### Computed elastic constant C33, elastic constant C11 and Young's modulus for a set of crystals of space group P-6m2

Listed below are the elastic constant C33, elastic constant C11 and Young's modulus of 21 crystals of space group P-6m2, each of them calculated at the r2SCAN level with the unnamed code.

```
crystal,C33 (GPa),C11 (GPa),Young's modulus (GPa)
BaAlGa,71,86,68.5
RbPb2AsBr2,58,41,34.5
LuGaIn2O6,256,257,160.4
Nb2SiC,446,273,197.1
NbW2CN2,855,704,616.0
TaCo6W,551,501,381.6
RbGe2AsBr2,70,45,39.1
TaNbN2,837,643,593.1
TaNbP2,430,291,311.7
SiSn,148,127,101.9
MgBe3,219,155,170.3
TiNb2N3,796,577,489.2
TaVC2,739,504,307.9
Y2ScAlO6,261,261,206.3
TiNbN2,789,554,453.7
NbCo6W,538,487,371.8
ZrHf3N4,575,542,422.3
Cu3Ag3Sn2,157,134,89.0
CaZnO2,223,145,97.4
LaScIn2O6,194,191,60.6
HfNb2WN4,606,599,460.6
```

Of all the crystals listed, NbW2CN2 shows the highest elastic constant C33 (855 GPa), while the lowest elastic constant C33 belongs to RbPb2AsBr2 (58 GPa). On the whole, crystals with a higher elastic constant C33 also tend to have a higher elastic constant C11, although the tendency is not without exceptions. An exception can be seen in TiNbN2 compared with HfNb2WN4, since TiNbN2 has a higher elastic constant C33 (789 GPa as opposed to 606 GPa) but a lower elastic constant C11 (554 GPa as opposed to 599 GPa). For the 6 crystals that contain nitrogen, the elastic constant C33 averages 743 GPa, whereas for the remaining crystals it averages 291 GPa. These results say nothing about whether each crystal can be made in practice, and some of the structures considered are purely hypothetical.